The table below lists the change in volume per atom and distance to the site's neighbours of 11 point defects in crystals that contain oxygen. All values were calculated with PBE in VASP 6.6.1.

| crystal | crystal structure | defect | change in volume (%) | mean distance to neighbours (Å) |
|---|---|---|---|---|
| GePbO4 | Cmmm | Sb-doped, cell of 24 atoms | -0.8 | 2.05 |
| Zn5CdO6 | P3m1 | Al-doped, cell of 36 atoms | -0.5 | 1.82 |
| ZnO | wurtzite | 12.5% Al | -0.4 | 1.82 |
| HfGeO4 | I4_1/a | 12.5% Al | -0.1 | 1.81 |
| MgO | zinc blende | Li-doped, cell of 32 atoms | 0.0 | 2.04 |
| NiO | rock salt | 12.5% Cu | 0.2 | 2.17 |
| Mg2Zn3O5 | Cm | Fe-doped, cell of 30 atoms | 0.3 | 2.00 |
| SrTiO3 | cubic perovskite | 25% La | 0.3 | 2.75 |
| HfSn3O8 | Cmmm | Bi-doped, cell of 24 atoms | 3.1 | 2.23 |
| CdO | rock salt | Cl-doped, cell of 32 atoms | 4.1 | 2.62 |
| TiSiO4 | Pmn2_1 | 6.25% As | 6.0 | 2.26 |

Of all crystals in the table, TiSiO4 with 6.25% As has the largest change in volume per atom, 6.0 %, while Sb-doped GePbO4 has the smallest change in volume per atom, -0.8 %. It can be seen that change in volume per atom and distance to the site's neighbours mostly rise together: the crystals with a larger change in volume per atom usually have a larger distance to the site's neighbours. Not all crystals follow the trend, as HfGeO4 with 12.5% Al and Sb-doped GePbO4 show. The change in volume per atom is larger for HfGeO4 with 12.5% Al (-0.1 % versus -0.8 %), but the distance to the site's neighbours of HfGeO4 with 12.5% Al, 1.81 Å, is smaller than that of Sb-doped GePbO4, 2.05 Å.